### Calculated mean nearest-neighbour distance and band gap for crystals that contain calcium

The numbers in this table are calculated, not measured: mean nearest-neighbour distance and band gap for 7 crystals that contain calcium, from LDA runs in CP2K. The column for mean atomic mass is just taken from the formula, no calculation involved.

| crystal | structure | mean nearest-neighbour distance (Å) | mean atomic mass (u) | band gap (eV) |
|---|---|---|---|---|
| Ca2CuCl2O2 | I4/mmm | 2.2863 | 35.2 | 0.00 |
| Ca3GeO | Imma | 2.4745 | 41.8 | 0.00 |
| CaZnAsBr | R3m | 2.5457 | 65.1 | 0.00 |
| CaMg2S3 | P-3m1 | 2.6315 | 30.8 | 2.88 |
| CaBr2 | Pnnm | 2.8389 | 66.6 | 4.30 |
| CaMg2Bi2 | P-3m1 | 2.9627 | 101.3 | 0.66 |
| Ca4Te3Se | Pm-3m | 3.0690 | 77.8 | 1.37 |

Ca4Te3Se comes out with the largest mean nearest-neighbour distance, 3.0690 Å. The smallest mean nearest-neighbour distance belongs to Ca2CuCl2O2, at 2.2863 Å. Mean atomic mass and mean nearest-neighbour distance tend to go up together here: where the mean atomic mass is higher, the mean nearest-neighbour distance is mostly larger as well. Ca3GeO and CaMg2S3 don't fit this. The mean atomic mass of Ca3GeO is higher (41.8 u vs. 30.8 u), but its mean nearest-neighbour distance of 2.4745 Å is smaller than the 2.6315 Å of CaMg2S3.

Expect the LDA band gaps to be smaller than measured ones, as they usually are.